**Mean nearest-neighbour distance and Fermi velocity of crystals of space group P4/mmm**

The table below lists the mean nearest-neighbour distance and Fermi velocity of 10 crystals of space group P4/mmm, all calculated with PBEsol in VASP.

\begin{tabular}{lrr}
\hline
crystal & mean nearest-neighbour distance (Å) & mean Fermi velocity (×10⁵ m/s) \\
\hline
NaSbTe2 & 3.0515 & 3.506 \\
Ta3Nb & 2.8396 & 5.196 \\
HfZn2Ga & 2.7839 & 7.236 \\
Hf2CoCu & 2.7252 & 3.926 \\
TiZn2Ge & 2.6821 & 6.046 \\
TiZnPd2 & 2.6755 & 2.762 \\
Ti2NiCu & 2.5869 & 2.323 \\
In2PN & 2.5478 & 5.119 \\
V2CrAu & 2.5374 & 2.671 \\
LiMgH2 & 2.0422 & 6.467 \\
\hline
\end{tabular}

No clear relation between the mean nearest-neighbour distance and the Fermi velocity is apparent in this table. Among these crystals, NaSbTe2 has the largest mean nearest-neighbour distance, 3.0515 Å, and LiMgH2 the smallest mean nearest-neighbour distance, 2.0422 Å.